Crystals of space group I4/mmm that contain chlorine: formation energy, density, minimum optical phonon frequency and maximum zone-centre phonon frequency without LO shift

Here are formation energy, density, minimum optical phonon frequency and maximum zone-centre phonon frequency without LO shift for 8 crystals of space group I4/mmm that contain chlorine. None of these are measured. They were calculated with PET-OMAD-S in UPET 0.3.1.

| crystal | formation energy (eV/atom) | density (g/cm³) | min. optical phonon at Γ (cm⁻¹) | max. phonon at Γ, no LO shift (cm⁻¹) |
|---|---|---|---|---|
| Cu3BrCl2 | −0.21 | 5.7 | −79 | 205 |
| Pb4CCl4 | −0.26 | 7.4 | −119 | 340 |
| Cd4CCl4 | −0.32 | 6.0 | 44 | 457 |
| Ag3BrCl2 | −0.40 | 6.2 | 21 | 180 |
| Ca4CCl4 | −1.57 | 2.8 | 48 | 421 |
| Li3ICl2 | −1.64 | 3.0 | −104 | 354 |
| K2Na3Cl5 | −1.87 | 2.1 | 40 | 228 |
| K3BrCl2 | −1.93 | 2.3 | 39 | 140 |

There is a tendency here. A higher density mostly means a higher formation energy. Ag3BrCl2 and Cu3BrCl2 are one exception. The density of Ag3BrCl2 is higher (6.2 g/cm³ against 5.7 g/cm³). But its formation energy is lower (−0.40 eV/atom against −0.21 eV/atom).

A negative frequency in this table is not a real negative value. It stands for an imaginary frequency. So the structure, in this form, is not stable.